### Table of substitution energy and change in volume per atom for point defects in crystals that contain silicon

The following table contains the substitution energy and change in volume per atom of 16 point defects in crystals that contain silicon. None of the values are measured. They were obtained from calculations with PBEsol in VASP 6.6.1.

```
crystal	crystal structure	defect	substitution energy (eV)	change in volume (%)
Si7Ge	R-3m	N-doped, +0.8% biaxial strain in the (0001) plane, cell of 32 atoms	1.42	-2.819
SiC	Cm	B-doped, cell of 32 atoms	1.65	-2.324
CaSi	Cmcm	Y-doped, cell of 32 atoms	-0.45	-0.753
MoSi3C4	P3m1	N-doped, cell of 32 atoms	-1.54	-0.633
Si	diamond	As-doped, cell of 54 atoms	0.35	-0.005
VCoNiSi3	R3m	Mn-doped, cell of 24 atoms	0.89	0.052
Si5GeSn2	Cmm2	Ga-doped, cell of 32 atoms	0.04	0.321
ZrBeSi	P6_3/mmc	Ge-doped, cell of 24 atoms	0.23	0.460
Ti7TaSi8	Pmmm	Nb-doped, cell of 32 atoms	0.40	0.595
CoSi2	I4/mmm	Ge-doped, +1% biaxial strain in the (001) plane, cell of 24 atoms	0.71	0.610
ZnCdSiO4	I2_12_12_1	Al-doped, cell of 28 atoms	2.51	0.959
Y2Si2O7	C2/m	Sr-doped, cell of 33 atoms	4.22	2.485
SiO2	P6_322	Sb-doped, cell of 36 atoms	6.49	2.618
HfSiS	P4/nmm	Pb-doped, −1% biaxial strain in the (001) plane, cell of 24 atoms	5.14	2.660
CoNi3Si8	Pmmm	Zn-doped, cell of 24 atoms	3.27	3.670
SiGeO4	C222_1	In-doped, cell of 24 atoms	3.52	5.396
```

The change in volume per atom ranges from -2.819 % for N-doped Si7Ge to 5.396 % for In-doped SiGeO4. In general, the change in volume per atom is larger where the substitution energy is higher, with some exceptions.

The comparison of N-doped Si7Ge with Ga-doped Si5GeSn2 runs against this pattern. Although N-doped Si7Ge has a higher substitution energy (1.42 eV versus 0.04 eV), its change in volume per atom of -2.819 % is smaller than that of Ga-doped Si5GeSn2 (0.321 %). Likewise, B-doped SiC has a higher substitution energy than Ge-doped ZrBeSi (1.65 eV and 0.23 eV, respectively), and yet its change in volume per atom is smaller, with -2.324 % compared with 0.460 %. Averaged over the 4 crystals that contain oxygen, the change in volume per atom is 2.865 %. For the remaining crystals the mean is 0.153 %. Each defect is taken to be neutral, and its energy is computed for atoms exchanged with the pure elements.